Calculations with PBE+D3(BJ) in VASP supply the volume per atom, formation energy and density of 10 crystals that contain indium, and the table collects the results. The mean atomic mass requires no calculation of the crystal at all, since it follows from the formula.

| crystal | volume per atom (Å³) | mean atomic mass (u) | formation energy (eV/atom) | density (g/cm³) |
|---|---|---|---|---|
| InAlSb2 (R3m) | 31.9 | 96.33 | -0.0435 | 5.007 |
| InSbTe2Se (P2_1/m) | 29.2 | 114.15 | -0.2608 | 6.493 |
| In2Se3 (Imm2) | 28.8 | 93.31 | -0.4828 | 5.378 |
| AlIn7Te2Se3S3 (P3m1) | 28.7 | 88.69 | -0.4541 | 5.132 |
| AlGaIn2TeSe3 (Cm) | 28.2 | 86.36 | -0.4563 | 5.085 |
| K2InTlSe2O2 (Pmm2) | 26.7 | 73.42 | -0.9095 | 4.574 |
| In2Ag2HgS5 (P3m1) | 25.9 | 80.63 | -0.2147 | 5.178 |
| InGeSbSe4 (R3m) | 24.1 | 89.30 | -0.1826 | 6.141 |
| In5Ag4Au3 (P3m1) | 20.3 | 133.04 | 0.0447 | 10.897 |
| GaInO2 (P3m1) | 16.1 | 54.14 | -1.3333 | 5.584 |

A general trend links the two properties, in that a higher mean atomic mass usually comes with a higher formation energy. A counterexample is provided by In2Se3, whose mean atomic mass of 93.31 u is higher than the 80.63 u of In2Ag2HgS5, while its formation energy (-0.4828 eV/atom) is nevertheless lower than the -0.2147 eV/atom of In2Ag2HgS5. Another case runs against the tendency too. The mean atomic mass of InSbTe2Se is higher than that of InGeSbSe4, 114.15 u as against 89.30 u, but InSbTe2Se shows a lower formation energy, -0.2608 eV/atom as opposed to -0.1826 eV/atom.